### Crystals of space group I-42d that contain selenium: lattice parameter a and formation energy

This table covers 7 crystals of space group I-42d that contain selenium and gives lattice parameter a and formation energy for each. The values come from r2SCAN+SOC calculations run in the unnamed code.

```
crystal,a (Å),formation energy (eV/atom)
InCuSe2,5.8031,-0.56
AgBSe2,5.7848,-0.13
TlCuSe2,5.8801,-0.30
ScAgSe2,6.0453,-1.15
TlAgSe2,6.1703,-0.25
ScCuSe2,5.7275,-1.14
InAgSe2,6.1490,-0.54
```

No clear link between formation energy and lattice parameter a appears here.